# Worked example: maximum atomic spin moment, volume per atom and density of crystals of two elements

Consider 18 crystals of two elements. For each of them, maximum atomic spin moment, volume per atom and density were calculated with PBE, using GPAW 26.7.0, and the results are collected in the table.

| crystal | structure | max. spin moment of an atom (μB) | volume per atom (Å³) | density (g/cm³) |
|---|---|---|---|---|
| CoW7 | Im-3m | 1.39 | 15.6 | 17.91 |
| CoRh3 | Cu3Au type | 1.94 | 13.6 | 11.24 |
| MnRu3 | Pmmm | 1.91 | 13.3 | 11.15 |
| CoRh | C2/m | 1.79 | 12.8 | 10.52 |
| FeRu | R-3m | 2.09 | 12.8 | 10.20 |
| FePd | P4/mmm | 2.93 | 13.9 | 9.69 |
| Ni3Pd | Fm-3m | 0.71 | 12.2 | 9.59 |
| Mn3Sb | Cu3Au type | 1.97 | 13.8 | 8.60 |
| Fe7Pd | Cmmm | 2.68 | 12.3 | 8.41 |
| Mn3Fe5 | Im-3m | 2.14 | 11.3 | 8.17 |
| Fe7Ni | Im-3m | 2.57 | 11.7 | 7.98 |
| NiSe | rock salt | 0.33 | 15.5 | 7.37 |
| CrGa4 | C2/m | 2.40 | 16.1 | 6.81 |
| CoO | R-3m | 2.38 | 9.3 | 6.72 |
| Ti2Ag | P6_3/mmc | 0.65 | 17.6 | 6.40 |
| FeO | P4_2/mmc | 2.04 | 10.4 | 5.76 |
| AlFe | CsCl type | 0.75 | 12.0 | 5.74 |
| MnSe | R-3m | 4.06 | 19.6 | 5.67 |

At the top of the range stands MnSe, with a maximum atomic spin moment of 4.06 μB. At the bottom stands NiSe, with 0.33 μB. Plotted against each other, density and maximum atomic spin moment would show no clear trend in this table. Both FePd and Ni3Pd have close values of density (9.69 g/cm³ and 9.59 g/cm³), yet FePd has a maximum atomic spin moment of 2.93 μB and Ni3Pd one of 0.71 μB. Averaged over the 3 crystals that contain nickel, the maximum atomic spin moment comes to 1.20 μB, compared with 2.07 μB for the rest.